## Computed values of volume per atom, formation energy and density for crystals of three elements

For 10 crystals of three elements, the volume per atom, formation energy and density were calculated with LDA, using CP2K. The results are given in the table below. The mean atomic mass is not a result of the calculations, but follows directly from the formula.

| crystal | structure | mean atomic mass (u) | volume per atom (Å³) | formation energy (eV/atom) | density (g/cm³) |
|---|---|---|---|---|---|
| Ca3AsI3 | Pm-3m | 82.27 | 32.076 | −1.7565 | 4.259 |
| ZnAl2Se4 | I-4 | 62.18 | 22.896 | −0.8351 | 4.509 |
| YSc4N5 | R-3m | 33.88 | 11.473 | −2.3261 | 4.903 |
| Ga4Sb3P | Pmm2 | 84.39 | 25.564 | −0.1853 | 5.482 |
| Ga3Sb2As | I-4m2 | 87.94 | 25.900 | −0.1829 | 5.638 |
| CsCdF3 | cubic perovskite | 60.46 | 17.185 | −2.5915 | 5.842 |
| InCuI4 | C2/m | 114.33 | 31.766 | −0.6874 | 5.976 |
| Ti4V3N7 | C2/m | 31.60 | 8.740 | −1.9372 | 6.003 |
| LaYN2 | P4/mmm | 63.96 | 16.071 | −1.7601 | 6.608 |
| BiSbI | Cm | 152.55 | 34.206 | −0.2612 | 7.405 |

The mean atomic mass broadly follows the formation energy: where the formation energy is higher, the mean atomic mass is mostly higher too. One exception concerns Ga4Sb3P and InCuI4. The formation energy is higher for Ga4Sb3P (−0.1853 eV/atom) than for InCuI4 (−0.6874 eV/atom), while the mean atomic mass of Ga4Sb3P, at 84.39 u, is lower than that of InCuI4, at 114.33 u. Among these crystals, the formation energy of Ga3Sb2As is the highest, at −0.1829 eV/atom. That of CsCdF3 is the lowest, at −2.5915 eV/atom. Separating the 3 crystals that contain antimony from the rest gives a mean formation energy of −0.2098 eV/atom for the former and −1.6991 eV/atom for the latter.